Crystals of space group P4/mmm that contain oxygen: net spin moment per atom and degree of spin polarisation near the Fermi level

The table lists net spin moment per atom and degree of spin polarisation near the Fermi level for 14 crystals of space group P4/mmm that contain oxygen. We compute every value with LDA, running SIESTA. We take the crystal structures as relaxed beforehand with PBEsol, and compute everything here on top of them.

```
crystal    net moment per atom (μB)  degree of spin polarisation (%)
Na2HfVO4                      0.234                             53.4
SrCoCO2                       0.116                             42.3
NbFePb2O6                     0.323                             48.4
Ba2TaRuO6                     0.085                             15.0
SrCoNO2                       0.075                             32.7
Sr2MnFeO6                     0.639                             37.8
SrCoPO2                       0.197                             42.1
ZnCoPb2O4                     0.244                             69.8
BaCaRu2O6                     0.196                             10.6
HfVCu2O4                      0.276                             44.6
Li2HfVO4                      0.220                             44.1
Sr2RuSnO6                     0.054                              7.7
Ca2MnNiO6                     0.234                             58.7
TaRuPb2O6                     0.079                             22.1
```

The net spin moment per atom runs from 0.054 μB for Sr2RuSnO6 up to 0.639 μB for Sr2MnFeO6. The table shows a clear tendency. Crystals whose net spin moment per atom is larger mostly have a degree of spin polarisation near the Fermi level that is higher too. One exception shows up with Sr2MnFeO6 and Na2HfVO4: Sr2MnFeO6 has the larger net spin moment per atom (0.639 μB against 0.234 μB), and still its degree of spin polarisation near the Fermi level is lower, 37.8 % against 53.4 %. Another pair that doesn't fit is BaCaRu2O6 and SrCoNO2. If you put their numbers side by side, the net spin moment per atom is 0.196 μB for BaCaRu2O6 and 0.075 μB for SrCoNO2, so BaCaRu2O6 has the larger net spin moment per atom. The degree of spin polarisation near the Fermi level, though, is 10.6 % for BaCaRu2O6 and 32.7 % for SrCoNO2, which makes it lower for BaCaRu2O6. Among these crystals, 4 contain ruthenium. Their net spin moment per atom averages 0.104 μB, compared with 0.256 μB for the others. With 0.197 μB for SrCoPO2 and 0.196 μB for BaCaRu2O6, the net spin moment per atom barely differs, yet we get 42.1 % and 10.6 % for the degree of spin polarisation near the Fermi level.